## Calculated Debye temperature, volume per atom, elastic constant C11 and Young's modulus of crystals that contain copper

We report here the Debye temperature, volume per atom, elastic constant C11 and Young's modulus of 16 crystals that contain copper, as calculated at the PET-OMAD-S level in UPET.

```
crystal            elastic Debye temperature (K)  volume per atom (Å³)  C11 (GPa)  Young's modulus (GPa)
CuBr (wurtzite)                           161.85                 21.80      66.23                  27.70
Ba2CuIO2 (R-3m)                           179.06                 27.06      65.33                  35.48
NbCu3Te4 (P-43m)                          187.52                 25.31      60.05                  45.84
ZrCuAgHgS4 (I-4)                          188.71                 22.06      81.92                  38.53
LuCuS2 (P3m1)                             217.02                 18.75     118.25                  54.51
RbCu4S3 (P4/mmm)                          243.78                 17.34      87.14                  49.58
ZnCuAgSiSe4 (I-4)                         244.31                 22.11      84.33                  61.63
NbAlCu2 (Heusler)                         276.40                 13.78     157.23                  80.84
SrCuAgGe2 (I-4m2)                         289.56                 19.48     127.42                  96.99
Ti2CuAg (P4/mmm)                          300.37                 14.95     142.10                  98.52
Al4CuIr (R-3m)                            346.43                 16.25     164.93                 113.57
Al3Cu (P-3m1)                             360.54                 14.74     127.18                  76.76
Al2Cu4Pt (R3m)                            361.54                 13.13     218.35                 156.47
TiAl4Cu (P4/nmm)                          369.94                 17.73     104.33                  76.90
NiCu3 (P-6m2)                             384.73                 11.03     261.88                 164.78
Al2CoCu (Heusler)                         446.36                 11.99     179.12                 152.51
```

The highest Young's modulus in the table is that of NiCu3 (164.78 GPa), and the lowest is that of CuBr (27.70 GPa). A higher elastic constant C11 is, on the whole, accompanied by a higher Young's modulus. CuBr and NbCu3Te4 depart from this pattern: with 66.23 GPa against 60.05 GPa, CuBr has the higher elastic constant C11, yet its Young's modulus of 27.70 GPa is lower than the 45.84 GPa found for NbCu3Te4. The 3 crystals that contain sulfur have a mean Young's modulus of 47.54 GPa, compared with 91.38 GPa for the remainder.